This table contains 8 tin-doped crystals. For each, the substitution energy and change in volume per atom were calculated with PBEsol in VASP 6.6.1.

<table>
<tr><th>crystal</th><th>crystal structure</th><th>defect</th><th>substitution energy (eV)</th><th>change in volume (%)</th></tr>
<tr><td>Sc2InN3</td><td>Amm2</td><td>Sn-doped, cell of 24 atoms</td><td>0.697</td><td>0.1</td></tr>
<tr><td>Ti3TaSi4</td><td>Pmmm</td><td>Sn-doped, cell of 32 atoms</td><td>1.671</td><td>2.0</td></tr>
<tr><td>Sc2Si2O7</td><td>Fd-3m</td><td>Sn-doped, cell of 44 atoms</td><td>6.989</td><td>1.3</td></tr>
<tr><td>In5BP2N4</td><td>P3m1</td><td>Sn-doped, cell of 36 atoms</td><td>0.602</td><td>0.6</td></tr>
<tr><td>Al2SbAs</td><td>R3m</td><td>Sn-doped, cell of 28 atoms</td><td>1.101</td><td>-0.1</td></tr>
<tr><td>ScGaN2</td><td>P3m1</td><td>Sn-doped, cell of 36 atoms</td><td>1.943</td><td>2.2</td></tr>
<tr><td>Al3AsP2</td><td>Imm2</td><td>Sn-doped, cell of 30 atoms</td><td>1.758</td><td>1.1</td></tr>
<tr><td>GaCuO2</td><td>P6_3/mmc</td><td>Sn-doped, cell of 32 atoms</td><td>2.416</td><td>4.1</td></tr>
</table>

Ordering the crystals by substitution energy shows that the change in volume per atom is generally larger where the substitution energy is higher. Compared with Sn-doped ScGaN2, Sn-doped Sc2Si2O7 has a higher substitution energy (6.989 eV against 1.943 eV) but a change in volume per atom that is smaller (1.3 % against 2.2 %). This pair runs against the tendency. In the table, the change in volume per atom of Sn-doped GaCuO2 (4.1 %) is the largest, and that of Sn-doped Al2SbAs (-0.1 %) the smallest. The defects are neutral, and their energies are for atoms exchanged with the pure elements.